## Calculated band gaps of crystals that contain arsenic

The band gaps given below for 17 crystals that contain arsenic were obtained from RPBE calculations performed with Elk 10.4.9. Prior to these calculations, the geometries were optimised with PBE. The mean atomic mass is fixed by the chemical formula and is therefore not a result of the calculations.

```
crystal,structure,band gap (eV),mean atomic mass (u)
NbAs2,I4/mmm,0.00,80.92
Ga4AsP3,P-43m,1.28,55.84
InAs,zinc blende,0.00,94.87
GaInAs2,P3m1,0.00,83.60
Al4AsP3,P-43m,1.39,34.47
AlAs,zinc blende,1.59,50.95
Ga2SbAs,P-4m2,0.00,84.03
BAs,zinc blende,1.24,42.87
Ga2AsP,P3m1,0.82,61.34
Al2SbAs,P-4m2,0.78,62.66
Al2AsP,P-4m2,1.35,39.96
GaInAs2,P-4m2,0.00,83.60
Al2AsP,P3m1,1.80,39.96
Al4As3P,P-43m,1.47,45.46
Ga2AsP,P-4m2,0.93,61.34
GaAs,zinc blende,0.27,72.32
GaInAs2,R3m,0.00,83.60
```

As a rule, though not in every case, the band gap is smaller for crystals whose mean atomic mass is higher. A comparison of AlAs and Al2AsP (P-4m2) runs against this tendency. AlAs has the higher mean atomic mass of the two (50.95 u against 39.96 u), while its band gap (1.59 eV) is larger than that of Al2AsP (P-4m2) (1.35 eV). Replacing one element by the one below it in the same group does not shift the band gap in a single direction: BAs 1.24 eV, AlAs 1.59 eV, GaAs 0.27 eV, InAs 0.00 eV. A mean band gap of 0.00 eV is found for the 4 crystals that contain indium, and a mean of 0.99 eV for all others.

As is usual for RPBE, the calculated band gaps are expected to be smaller than those obtained from measurement.